## Computed minimum direct gap, mean nearest-neighbour distance, electron affinity and ionisation energy in single layers

This table summarizes calculated values of minimum direct gap, mean nearest-neighbour distance, electron affinity and ionisation energy for 13 single layers. Each value comes from PBEsol, as implemented in GPAW.

| crystal | minimum direct gap (eV) | mean nearest-neighbour distance (Å) | electron affinity (eV) | ionisation energy (eV) |
|---|---|---|---|---|
| GeC | 2.1 | 1.868 | 2.83 | 4.93 |
| GaN | 2.5 | 1.875 | 3.40 | 5.42 |
| PbPS3 | 2.2 | 2.228 | 3.95 | 6.01 |
| In2S3 | 1.8 | 2.472 | 4.18 | 5.90 |
| W3MoSe8 | 1.6 | 2.521 | 3.62 | 5.20 |
| CuBiCl4 | 0.8 | 2.589 | 4.23 | 4.98 |
| Pb2TeSe | 0.9 | 2.886 | 3.60 | 4.41 |
| ScSnSbTe4 | 0.5 | 2.921 | 4.26 | 5.11 |
| SrBi2Se4 | 1.5 | 2.938 | 5.01 | 6.14 |
| Bi2Sb2Te5S | 1.0 | 2.958 | 4.45 | 5.06 |
| CdGeI4 | 2.4 | 2.976 | 3.89 | 5.84 |
| BiSbI6 | 2.5 | 3.022 | 3.93 | 6.22 |
| Cs2S | 1.8 | 3.342 | 0.90 | 2.29 |

Within this table, the mean nearest-neighbour distance and the electron affinity show no clear relation to each other. In terms of mean nearest-neighbour distance, the table spans from GeC, at 1.868 Å, up to Cs2S, at 3.342 Å.